## Point defects in crystals that contain zinc: maximum gap near the Fermi level and maximum atomic spin moment

For each of 9 point defects in crystals that contain zinc, the table gives the maximum gap near the Fermi level and maximum atomic spin moment as calculated with LDA in GPAW 26.7.0. Each structure had first been relaxed with PBE.

```
crystal	crystal structure	defect	max. gap near the Fermi level (eV)	max. spin moment of an atom (μB)
ZnCd5Se5S	P3m1	Cd vacancy (site 3 of 5), cell of 35 atoms	0.277	0.0
MgZnSe2	P3m1	Mg interstitial, cell of 37 atoms	1.220	0.0
MgZnCd2Te4	I-4	Mg vacancy, cell of 31 atoms	0.860	0.0
CaZnF4	I4_1/a	Ca vacancy, cell of 23 atoms	4.957	0.2
ZnGa2O4	spinel	12.5% N	1.597	0.2
MgZn2CdO4	Pm	Au-doped, cell of 32 atoms	0.503	0.3
Zn2Al3InO8	Cm	Al vacancy (site 1 of 3), cell of 27 atoms	1.914	0.3
ZnF2	rutile	25% Ag, +1.6% biaxial strain in the (001) plane	1.866	0.6
MgZnO2	R3m	Ni-doped, cell of 28 atoms	0.620	1.5
```

No clear pattern links the maximum atomic spin moment to the maximum gap near the Fermi level in these data. The values of maximum gap near the Fermi level span the interval between the Cd vacancy in ZnCd5Se5S, with 0.277 eV, and the Ca vacancy in CaZnF4, with 4.957 eV.